Here we turn to 11 films with (001) faces. Their ionisation energy, minimum direct gap and electron affinity, as calculated with PBEsol in the unnamed code, are listed in the table that follows.

| crystal | crystal structure | film | ionisation energy (eV) | minimum direct gap (eV) | electron affinity (eV) |
|---|---|---|---|---|---|
| BaO(001) | rock salt | 13.7 Å | 3.138 | 2.1 | 1.12 |
| CaS(001) | rock salt | 8.5 Å | 4.837 | 2.4 | 2.48 |
| GaBiO3(001) | Pcca | 5.0 Å | 5.110 | 2.3 | 2.85 |
| Si(001) | diamond | 6.8 Å, H-capped | 5.237 | 1.6 | 3.68 |
| MgH2(001) | rutile | 13.5 Å | 5.289 | 3.8 | 2.14 |
| RuWO4(001) | P-42_1m | 5.7 Å | 5.295 | 0.5 | 4.89 |
| LaBiO4(001) | C2/c | 6.2 Å | 5.519 | 0.9 | 4.70 |
| TaInSe2S2(001) | P2_1/c | 12.7 Å | 5.818 | 0.5 | 5.57 |
| LiNbO3(001) | C2/c | 4.9 Å | 6.321 | 3.1 | 3.38 |
| ZrS2(001) | P2_1/c | 6.2 Å | 6.419 | 1.2 | 5.21 |
| TaGaO4(001) | P2/c | 5.0 Å | 7.035 | 2.9 | 4.17 |

In the table, TaInSe2S2(001) has the largest electron affinity and BaO(001) the smallest, with values of 5.57 eV and 1.12 eV respectively. In most cases, a crystal with a larger minimum direct gap has a smaller electron affinity, though this should be read as a tendency rather than a strict rule. LiNbO3(001) is one case that doesn't fit. Its minimum direct gap of 3.1 eV is larger than the 2.1 eV of BaO(001). Its electron affinity of 3.38 eV is larger than the 1.12 eV of BaO(001).